Calculated values of defect formation energy, density of states near the Fermi level and maximum shift of a host atom for point defects in crystals that contain tungsten

Using VASP 6.6.1, rev-vdW-DF2 calculations were carried out for 17 point defects in crystals that contain tungsten. The table holds their calculated defect formation energy, density of states near the Fermi level and maximum shift of a host atom.

```
crystal	crystal structure	defect	defect formation energy (eV)	DOS within 0.4 eV of the Fermi level (states/eV per atom)	max. shift of a host atom (Å)
NbWTe2Se2	P3m1	Se-on-W antisite, cell of 24 atoms	3.505	0.63	0.248
TiWMo2Te8	Pmm2	Ti-on-Mo antisite (site 1 of 2), cell of 24 atoms	-0.582	0.66	0.103
TaWTe4	P-6m2	O interstitial, cell of 25 atoms	-2.499	0.43	0.168
NbW3Te8	Pm	Te vacancy (site 3 of 8), cell of 23 atoms	2.799	0.42	0.223
NbWTe3S	P3m1	W vacancy, cell of 23 atoms	2.983	0.82	0.175
NbWMo2S8	Pmm2	W-on-Mo antisite (site 2 of 2), cell of 24 atoms	0.214	0.30	0.006
NbWTe4	P-6m2	Nb-on-Te antisite (next to 3 Nb), cell of 24 atoms	2.663	0.33	0.237
CrWTe4	P-6m2	Te interstitial, cell of 25 atoms	1.545	0.32	1.760
NbW3Se6S2	P3m1	Se vacancy (site 5 of 6), cell of 35 atoms	3.213	0.28	0.049
NbWSe3S	P3m1	Se vacancy (site 2 of 3), cell of 23 atoms	3.393	0.47	0.062
ReWMo2S8	Pmm2	S vacancy (next to 1 Mo and 2 W), cell of 23 atoms	3.306	0.36	0.048
TaWS4	P-6m2	Ta vacancy, cell of 23 atoms	5.340	0.29	0.073
NbWS4	Pmma	W-on-Nb antisite, cell of 24 atoms	0.709	0.42	0.038
NbW2MoS8	Pmm2	S-on-W antisite (site 1 of 2), cell of 24 atoms	5.402	0.41	0.072
Nb2WMoSe8	Pmm2	He interstitial, cell of 25 atoms	0.685	0.51	0.133
Nb2W2Te3Se5	P3m1	Te vacancy (site 3 of 3), cell of 35 atoms	2.785	0.46	0.112
TaWSe4	P-6m2	W-on-Se antisite (next to 3 W), cell of 24 atoms	5.038	0.52	0.198
```

The density of states near the Fermi level and the defect formation energy showed no evident connection across these crystals. For the He interstitial in Nb2WMoSe8 the density of states near the Fermi level was 0.51 states/eV per atom and the defect formation energy 0.685 eV. For the W-on-Se antisite in TaWSe4 the density of states near the Fermi level was close, at 0.52 states/eV per atom, but the defect formation energy was 5.038 eV. Defect energies were given for neutral defects, with atoms exchanged against the pure elements.